The maximum zone-centre phonon frequency without LO shift, shear modulus and minimum optical phonon frequency shown here were obtained from LDA calculations in GPAW for 13 crystals of four elements.

```
crystal            max. phonon at Γ, no LO shift (cm⁻¹)  shear modulus (GPa)  min. optical phonon at Γ (cm⁻¹)
Cs2Ge2Br3Cl3 (Cm)                                   221                14.75                             35.7
CdHgSeS (R3m)                                       260                15.85                             28.3
ZnHgTeSe (R3m)                                      182                18.06                             26.1
LiAgPtSn (F-43m)                                    336                18.76                            129.0
ZnCdSeS (P3m1)                                      290                23.03                             45.2
CrAgTeSe (R3m)                                      258                23.70                             52.9
In4SbAs2P (P-42m)                                   294                26.72                             47.6
LiZnPtSn (F-43m)                                    335                29.14                            123.2
BaScGeH (P-6m2)                                     755                30.55                            105.0
SrScGeH (P-6m2)                                     866                32.49                            102.7
AlGaSbAs (P3m1)                                     331                35.91                             50.1
Ga4SbAs2P (P-42m)                                   340                42.43                             66.9
LiMgRhSn (F-43m)                                    377                49.08                            152.3
```

The highest shear modulus in the table was found for LiMgRhSn, at 49.08 GPa, while the lowest shear modulus was that of Cs2Ge2Br3Cl3, at 14.75 GPa. I found that a higher maximum zone-centre phonon frequency without LO shift usually went together with a higher shear modulus. An exception to this was LiAgPtSn: its maximum zone-centre phonon frequency without LO shift (336 cm⁻¹) was higher than that of In4SbAs2P (294 cm⁻¹), but its shear modulus (18.76 GPa) was lower than that of In4SbAs2P (26.72 GPa). For LiAgPtSn and Ga4SbAs2P, the maximum zone-centre phonon frequency without LO shift was nearly equal, 336 cm⁻¹ against 340 cm⁻¹, yet the shear modulus differed clearly, 18.76 GPa against 42.43 GPa. The mean shear modulus was 20.16 GPa for the 4 crystals that contain selenium and 31.09 GPa for the remaining ones.